Mean nearest-neighbour distance and ionisation energy calculated for films that contain germanium

Calculated values of the mean nearest-neighbour distance and ionisation energy are reported for 17 films that contain germanium. All calculations were performed with Quantum ESPRESSO 7.5 at the PBEsol level.

| crystal | crystal structure | film | mean nearest-neighbour distance (Å) | ionisation energy (eV) |
|---|---|---|---|---|
| SiGeN2O(010) | Cc | 11.3 Å | 1.689 | 6.6 |
| Al2Ge2O7(001) | C2/c | 9.1 Å | 1.749 | 8.0 |
| SiGeO4(110) | I4_1md | 8.6 Å | 1.768 | 8.4 |
| Ge2N2O(110) | Cmc2_1 | 19.7 Å | 1.784 | 6.6 |
| Al4GeO8(001) | C2/m | 22.7 Å | 1.795 | 6.7 |
| ZnGeN2(010) | P2_1/c | 12.7 Å | 1.869 | 5.9 |
| CdGeN2(11-20) | P3m1 | 4.9 Å | 1.896 | 5.4 |
| GeSnO4(100) | P-42_1m | 9.2 Å | 1.897 | 8.0 |
| ZrGeO4(100) | Cmmm | 9.8 Å | 1.907 | 7.6 |
| CdGeO3(11-20) | R-3c | 7.9 Å | 1.932 | 6.6 |
| Si2GeC(010) | Cm | 3.4 Å | 1.933 | 4.9 |
| K2GeF6(10-10) | P-3m1 | 9.7 Å | 2.017 | 7.4 |
| Si3Ge5C2(11-20) | R3m | 3.6 Å | 2.042 | 4.7 |
| Co2GeSeS2(001) | P2_1 | 16.6 Å | 2.222 | 5.1 |
| HgGeSb2(11-20) | R3m | 4.5 Å | 2.608 | 4.8 |
| GeTe(11-20) | R3m | 8.3 Å | 2.773 | 4.6 |
| GePb4Te4Se(11-20) | R3m | 6.6 Å | 2.839 | 4.6 |

Crystals with a higher ionisation energy tend to show a smaller mean nearest-neighbour distance. One counterexample is found in GeSnO4(100), whose ionisation energy is higher than that of SiGeN2O(010) (8.0 eV against 6.6 eV) while its mean nearest-neighbour distance is larger (1.897 Å against 1.689 Å). The largest mean nearest-neighbour distance is found for GePb4Te4Se(11-20) (2.839 Å), the smallest for SiGeN2O(010) (1.689 Å).